# Calculated shear modulus, maximum zone-centre phonon frequency without LO shift and elastic constant C13 for crystals of space group P-62m

We calculated shear modulus, maximum zone-centre phonon frequency without LO shift and elastic constant C13 for 7 crystals of space group P-62m. All values come from PET-OMAD-S calculations carried out in UPET 0.3.1.

| crystal | shear modulus (GPa) | max. phonon at Γ, no LO shift (cm⁻¹) | C13 (GPa) |
|---|---|---|---|
| Pt6Si2Ge | 26 | 383.26 | 188 |
| ZrTa2N3 | 163 | 730.52 | 143 |
| HfMoSi | 91 | 412.41 | 133 |
| Re3P2S3 | 68 | 411.68 | 120 |
| Re3Bi2S3 | 40 | 403.35 | 109 |
| Re3Sb2S3 | 66 | 400.21 | 105 |
| Re3As2S3 | 64 | 390.31 | 96 |

On the whole, maximum zone-centre phonon frequency without LO shift and shear modulus rise together in this table: where the maximum zone-centre phonon frequency without LO shift is higher, the shear modulus is mostly higher too. The tendency does not hold for Re3Bi2S3 and Re3Sb2S3. Although the maximum zone-centre phonon frequency without LO shift of Re3Bi2S3 is higher (403.35 cm⁻¹ compared with 400.21 cm⁻¹), its shear modulus of 40 GPa is lower than the 66 GPa of Re3Sb2S3.